Table of ionisation energy and mean nearest-neighbour distance for sheets that contain tin

Listed below are the ionisation energy and mean nearest-neighbour distance of 10 sheets that contain tin. The numbers come from calculations with PBE+D3(BJ) as the method and SIESTA as the code.

```
crystal            form  ionisation energy (eV)  mean nearest-neighbour distance (Å)
SnO            3 layers                     4.8                                 2.19
BaSn2PbF8  single layer                     5.9                                 2.26
SnSe2      single layer                     6.0                                 2.76
SnSeS          2 layers                     6.1                                 2.66
SnS2           2 layers                     6.7                                 2.61
HgSnBr6    single layer                     6.7                                 2.69
ZnSnBr6    single layer                     6.8                                 2.64
CdSnBr6    single layer                     6.8                                 2.69
MgSnBr6    single layer                     6.9                                 2.67
SnO2           2 layers                     8.3                                 2.14
```

Of all crystals in the table, SnO2 has the highest ionisation energy, at 8.3 eV, and SnO the lowest, at 4.8 eV. In these data the ionisation energy does not follow the mean nearest-neighbour distance in any evident way.